# Calculated density and mean nearest-neighbour distance of crystals of four elements

In the table that follows, 15 crystals of four elements are listed together with their density and mean nearest-neighbour distance, as calculated with PBEsol in VASP 6.6.1. The column of mean atomic masses is derived from the formulae and does not depend on the calculations.

```
crystal	density (g/cm³)	mean nearest-neighbour distance (Å)	mean atomic mass (u)
FeCo3Ni3Pd (P-4m2)	9.7	2.4621	64.39
Hg5Te2Se2S (Imm2)	7.9	2.6744	144.82
BaMoSO2 (P4/mmm)	6.2	2.2832	59.47
ScFeBi2O6 (R3)	7.9	2.0595	61.48
Ti3TaNb2C6 (P-6m2)	7.1	2.1838	48.54
Y3BiSe2O4 (Amm2)	6.7	2.4175	69.76
Mn8Co4Si3Ge (P-43m)	8.0	2.3978	52.01
ZrNbCrN3 (Imm2)	7.4	2.1185	46.36
Zr2TiVSi4 (Pmm2)	5.2	2.5651	49.20
YIn4As3N8 (P3m1)	6.0	2.0884	55.31
MgSnTeC (R3m)	4.9	2.3130	70.66
ZrZn4Sb2As2 (P4/mmm)	6.3	2.6529	82.90
Al6NiPtRh4 (P4/mmm)	8.7	2.5614	68.94
PdPtPbSb (P3m1)	12.5	2.7372	157.62
NbSi4Ge4C (R3m)	4.4	2.2562	50.78
```

The mean atomic mass and the mean nearest-neighbour distance are broadly related in the same sense, a higher mean atomic mass usually going with a larger mean nearest-neighbour distance. An exception is provided by ScFeBi2O6 and Zr2TiVSi4. The mean atomic mass is higher for ScFeBi2O6, at 61.48 u compared with 49.20 u, yet the mean nearest-neighbour distance of ScFeBi2O6 is smaller, at 2.0595 Å compared with 2.5651 Å. A similar exception is presented by MgSnTeC relative to FeCo3Ni3Pd. The mean atomic mass of MgSnTeC is higher (70.66 u against 64.39 u), while its mean nearest-neighbour distance is smaller, with 2.3130 Å compared with 2.4621 Å. The largest mean nearest-neighbour distance in the table is found for PdPtPbSb (2.7372 Å), and the smallest mean nearest-neighbour distance for ScFeBi2O6 (2.0595 Å).